In this section we compare 13 strontium-doped crystals. With PBEsol in the unnamed plane-wave code, we calculate their change in volume per atom, substitution energy and density of states near the Fermi level, which the table lists.

| crystal | crystal structure | defect | change in volume (%) | substitution energy (eV) | DOS within 0.4 eV of the Fermi level (states/eV per atom) |
|---|---|---|---|---|---|
| RbIn2Au4 | I4/mcm | Sr-doped, cell of 28 atoms | -0.79 | -1.25 | 0.344 |
| BaPtSi3 | I4mm | Sr-doped, cell of 25 atoms | -1.03 | -0.11 | 0.315 |
| Ac2ZnPb | Heusler | Sr-doped, cell of 32 atoms | -0.07 | -0.10 | 0.879 |
| CaPd5 | P6/mmm | Sr-doped, cell of 36 atoms | 0.56 | 0.00 | 0.821 |
| ThPt2 | cubic Laves | Sr-doped, cell of 24 atoms | -0.10 | 0.31 | 0.682 |
| CaCu2O3 | Pmmn | Sr-doped, cell of 48 atoms | 1.41 | 0.35 | 0.275 |
| La | fcc | Sr-doped, cell of 36 atoms | 0.84 | 0.39 | 1.571 |
| ThCu2Si2 | I4/mmm | Sr-doped, cell of 25 atoms | 0.56 | 0.87 | 0.268 |
| LaSi2 | I4_1/amd | Sr-doped, cell of 30 atoms | 0.44 | 0.91 | 0.475 |
| ThSc3As4 | Pm-3m | Sr-doped, cell of 32 atoms | 0.01 | 0.92 | 0.218 |
| ThTc2Si2 | I4/mmm | Sr-doped, +1.6% biaxial strain in the (001) plane, cell of 25 atoms | 0.69 | 1.73 | 0.861 |
| LaTbCo4 | F-43m | Sr-doped, cell of 24 atoms | 1.86 | 1.80 | 1.972 |
| MoN | P6_3/mmc | Sr-doped, cell of 32 atoms | 2.84 | 1.85 | 0.389 |

Crystals with a larger change in volume per atom tend to have a higher substitution energy as well. Compared with Sr-doped ThSc3As4, Sr-doped CaCu2O3 goes against the trend. It has a larger change in volume per atom, 1.41 % instead of 0.01 %, and still its substitution energy of 0.35 eV is lower than the 0.92 eV of Sr-doped ThSc3As4. The largest change in volume per atom we find is that of Sr-doped MoN, 2.84 %, and the smallest change in volume per atom is that of Sr-doped BaPtSi3, -1.03 %.

I treat the defects as neutral and give their energies for atoms exchanged with the pure elements.